Volume per atom and density of states near the Fermi level of crystals that contain nitrogen

For 9 crystals that contain nitrogen, the table gives the volume per atom and density of states near the Fermi level as obtained from r2SCAN calculations carried out with the unnamed plane-wave code.

```
crystal           volume per atom (Å³)  DOS within 0.2 eV of the Fermi level (states/eV per atom)
Nb4CrN5 (I4/mmm)                10.448                                                      0.386
Ta3W2N5 (Amm2)                  10.521                                                      0.344
HfMoN2 (Pnnm)                   10.946                                                      0.431
Nb2CN (R-3m)                    11.077                                                      0.284
VWN2 (P3m1)                     11.249                                                      0.626
Hf3TaN4 (P4/mmm)                11.342                                                      0.291
Hf5N4 (R-3m)                    12.856                                                      0.455
Ta2CN (P3m1)                    13.473                                                      0.524
Ga4AsN3 (P3m1)                  13.782                                                      0.094
```

For these crystals, the volume per atom and the density of states near the Fermi level appear to be unrelated. Of the crystals listed, VWN2 has the highest density of states near the Fermi level, 0.626 states/eV per atom, and Ga4AsN3 the lowest, 0.094 states/eV per atom. Although the volume per atom is almost equal for VWN2 (11.249 Å³) and Hf3TaN4 (11.342 Å³), the density of states near the Fermi level differs markedly, 0.626 states/eV per atom against 0.291 states/eV per atom.